For 9 point defects in crystals that contain tin, we calculated the outward shift of the neighbours, maximum shift of a host atom and defect formation energy with SevenNet-l3i5 as implemented in SevenNet.

\begin{tabular}{lrrrrr}
\hline
crystal & crystal structure & defect & mean outward shift of neighbours (Å) & max. shift of a host atom (Å) & defect formation energy (eV) \\
\hline
Si4GeSn & Imm2 & Si vacancy (next to 2 Si and 2 Sn), cell of 29 atoms & -0.5 & 1.776 & 1.0 \\
Si7Sn5 & P3m1 & Si vacancy (site 2 of 7), cell of 35 atoms & -0.3 & 0.370 & 1.2 \\
Si11Sn & R3 & Si vacancy (site 2 of 7), cell of 23 atoms & -0.2 & 0.531 & 2.3 \\
Zr2Sn2SeS7 & Cm & Zr vacancy (next to 5 S and 1 Se), cell of 23 atoms & -0.2 & 0.959 & 5.9 \\
ZnSnP2 & P-4m2 & P-on-Zn antisite, cell of 32 atoms & -0.2 & 0.206 & 1.5 \\
CuAuSnBi & P3m1 & Au vacancy, cell of 35 atoms & -0.1 & 0.300 & 0.7 \\
La4InGe4Sn & P4/m & Sn-on-Ge antisite, cell of 30 atoms & 0.1 & 0.097 & 0.3 \\
PtSn & NiAs type & Sn-on-Pt antisite, cell of 32 atoms & 0.1 & 0.177 & 0.6 \\
Si3SnO8 & Cmmm & Si vacancy (site 1 of 2), cell of 23 atoms & 0.2 & 0.295 & 12.9 \\
\hline
\end{tabular}

In most cases, the crystals with the larger outward shift of the neighbours have the smaller maximum shift of a host atom. The Zr vacancy in Zr2Sn2SeS7 and the Si vacancy in Si7Sn5 run against this tendency. The Zr vacancy in Zr2Sn2SeS7 has the larger outward shift of the neighbours of the two (-0.2 Å against -0.3 Å), yet its maximum shift of a host atom is larger (0.959 Å against 0.370 Å). Another counterexample is the Au vacancy in CuAuSnBi. Although its outward shift of the neighbours (-0.1 Å) is larger than that of the P-on-Zn antisite in ZnSnP2 (-0.2 Å), its maximum shift of a host atom (0.300 Å) is larger than that of the P-on-Zn antisite in ZnSnP2 (0.206 Å). The maximum shift of a host atom is largest for the Si vacancy in Si4GeSn and smallest for the Sn-on-Ge antisite in La4InGe4Sn.

The defects carry no charge. Their energies are referenced to the pure elements, with which atoms are exchanged.